For 9 crystals of space group R-3m that contain nitrogen, the elastic constants C33 were calculated with PET-OMAD-S. The calculations were done in UPET 0.3.1. The table shows the results. The mean atomic mass follows from the formula alone. No calculation was needed for it.

| crystal | C33 (GPa) | mean atomic mass (u) |
|---|---|---|
| Ti3V2N5 | 411 | 31.55 |
| YSc4N5 | 408 | 33.88 |
| Ti4NbN5 | 429 | 35.44 |
| Y2ScAlN4 | 380 | 38.22 |
| Sr2BN2Cl | 74 | 41.59 |
| ZrTiN2 | 363 | 41.78 |
| Y2ScGaN4 | 345 | 43.56 |
| Y2ScInN4 | 311 | 49.20 |
| Sr2BIN2 | 70 | 56.83 |

When the mean atomic mass is higher, the elastic constant C33 is usually lower. The trend does not hold for Y2ScGaN4 and Sr2BN2Cl. Y2ScGaN4 has a mean atomic mass of 43.56 u, while Sr2BN2Cl has 41.59 u. However, Y2ScGaN4 has an elastic constant C33 of 345 GPa, which is higher than the 74 GPa of Sr2BN2Cl. One element changes down its group in the series Y2ScAlN4 380 GPa, Y2ScGaN4 345 GPa, Y2ScInN4 311 GPa. Along this series, the elastic constant C33 drops at each step. A mean elastic constant C33 of 401 GPa is found for the 3 crystals that contain titanium. The remaining crystals give a mean of 265 GPa. A similar mean atomic mass does not mean a similar elastic constant C33. Sr2BN2Cl and ZrTiN2 show this with a mean atomic mass of 41.59 u and 41.78 u, but an elastic constant C33 of 74 GPa and 363 GPa.